# Calculated minimum direct gaps of crystals that contain chlorine

For 10 crystals that contain chlorine, minimum direct gaps were calculated with ABINIT at the G0W0@PBE level, and the results are collected below. The crystal structures used here had been relaxed beforehand with PBEsol. Mean atomic masses were taken from the formulas, not from the calculations.

| crystal | structure | mean atomic mass (u) | minimum direct gap (eV) |
|---|---|---|---|
| NaClF2 | R-3m | 24 | 7.2 |
| KClO3 | R3m | 25 | 8.5 |
| ZrPCl | P-4m2 | 53 | 1.4 |
| CsGeCl3 | cubic perovskite | 62 | 1.5 |
| Cs2NaCl3 | P-3m1 | 66 | 7.4 |
| CsCl | P6_3/mmc | 84 | 7.2 |
| CsCl | zinc blende | 84 | 7.5 |
| CsPbCl3 | cubic perovskite | 89 | 3.2 |
| CsInBrCl | P4mm | 91 | 4.3 |
| PbCl2 | fluorite | 93 | 5.5 |

In this table, mean atomic mass and minimum direct gap show no clear relation to each other. Ranked by minimum direct gap, KClO3 stands at the top with 8.5 eV and ZrPCl at the bottom with 1.4 eV.